### Calculated substitution energy, change in volume per atom and distance to the site's neighbours for silicon-doped crystals

The values of substitution energy, change in volume per atom and distance to the site's neighbours below were calculated, not measured. They cover 8 silicon-doped crystals and were obtained with r2SCAN in the unnamed code.

```
crystal,crystal structure,defect,substitution energy (eV),change in volume (%),mean distance to neighbours (Å)
ZnSe,wurtzite,"Si-doped, cell of 36 atoms",3.2,1.6,2.6370
MgAlInSe4,I-4,"Si-doped, cell of 56 atoms",2.9,0.8,2.2916
Al4Ga4As3P5,Cm,"Si-doped, cell of 32 atoms",2.3,0.7,2.4049
GaInAs2,R3m,"Si-doped, cell of 28 atoms",1.6,0.5,2.4403
AlRu,CsCl type,"Si-doped, cell of 32 atoms",-0.4,-0.6,2.5259
GaIn3BiAs3,Amm2,"Si-doped, cell of 32 atoms",1.0,-0.7,2.5488
InCuTe2,I-42d,"Si-doped, cell of 32 atoms",2.0,-0.9,2.7209
Ba2SnO4,I4/mmm,"Si-doped, cell of 35 atoms",-1.9,-3.2,1.8639
```

Sorting by the change in volume per atom roughly sorts the crystals by the substitution energy as well, in the same direction. Si-doped AlRu and Si-doped InCuTe2 go against the tendency. The change in volume per atom is larger for Si-doped AlRu, at -0.6 % against -0.9 %. Its substitution energy is still lower, at -0.4 eV against 2.0 eV. Of all entries, Si-doped ZnSe has the highest substitution energy (3.2 eV). Si-doped Ba2SnO4 has the lowest (-1.9 eV). All defects are treated as neutral. The energies refer to exchange of atoms with the pure elements.